## On the shear modulus and elastic constant C11 of crystals of space group P3m1 that contain tellurium

Calculations with MACE-MPA-0 in MACE provide the shear modulus and elastic constant C11 of the 10 crystals of space group P3m1 that contain tellurium gathered in the table below.

\begin{tabular}{lrr}
\hline
crystal & shear modulus (GPa) & C11 (GPa) \\
\hline
Zn4Hg4Te3SeS4 & 16.8 & 67 \\
Cu4Te2SeS & 11.9 & 67 \\
Cd2Hg2TeS3 & 13.7 & 60 \\
ZnCdHgTe3 & 14.3 & 60 \\
Zn6TeS5 & 26.0 & 96 \\
Cd6TeSe4S & 13.4 & 58 \\
MgZn2CdTe4 & 15.8 & 62 \\
Zn2Cd2TeS3 & 15.8 & 65 \\
Mn5HgTe6 & 12.3 & 56 \\
ZnBeTe2 & 26.4 & 92 \\
\hline
\end{tabular}

- A tendency can be seen between the two properties, in that a higher elastic constant C11 usually comes with a higher shear modulus.
- The tendency does not hold everywhere. Compared with ZnCdHgTe3, Cu4Te2SeS has the higher elastic constant C11 (67 GPa against 60 GPa) but a shear modulus that is lower, 11.9 GPa against 14.3 GPa.
- The highest shear modulus in the table belongs to ZnBeTe2 and the lowest to Cu4Te2SeS, the two values being 26.4 GPa and 11.9 GPa.
- The 6 crystals that contain zinc have a mean shear modulus of 19.2 GPa, whereas the others average 12.8 GPa.